### The mean nearest-neighbour distance, ionisation energy and electron affinity of films with (100) faces, as calculated

The following table holds calculated values of the mean nearest-neighbour distance, ionisation energy and electron affinity for 10 films with (100) faces. The calculations were done with PBEsol in GPAW.

| crystal | crystal structure | film | mean nearest-neighbour distance (Å) | ionisation energy (eV) | electron affinity (eV) |
|---|---|---|---|---|---|
| BaCu2S2(100) | I4/mmm | 5.8 Å | 2.42 | 3.6 | 3.57 |
| Cd2Pb3Te5(100) | C2/m | 12.8 Å | 2.91 | 4.9 | 4.22 |
| Al3As2P(100) | I-4m2 | 7.9 Å | 2.39 | 5.5 | 4.40 |
| NaGeNO(100) | Pca2_1 | 11.2 Å | 1.89 | 5.6 | 3.26 |
| Al5AsP4(100) | Imm2 | 3.9 Å | 2.31 | 6.0 | 3.83 |
| CsAuBr3(100) | I4/mmm | 15.3 Å | 2.74 | 6.1 | 5.24 |
| SiGeO4(100) | Pmn2_1 | 4.2 Å | 1.70 | 7.3 | 6.92 |
| HfTiO4(100) | P2_1 | 4.9 Å | 1.91 | 7.4 | 4.65 |
| SiO2(100) | P4_12_12 | 10.0 Å | 1.60 | 7.5 | 5.22 |
| TiO2(100) | rutile | 11.5 Å | 1.88 | 7.7 | 5.57 |

Where the ionisation energy is higher, the electron affinity is mostly larger too. An exception is seen with NaGeNO(100) and Cd2Pb3Te5(100): NaGeNO(100) has the higher ionisation energy (5.6 eV against 4.9 eV), yet its electron affinity (3.26 eV) is smaller than that of Cd2Pb3Te5(100) (4.22 eV).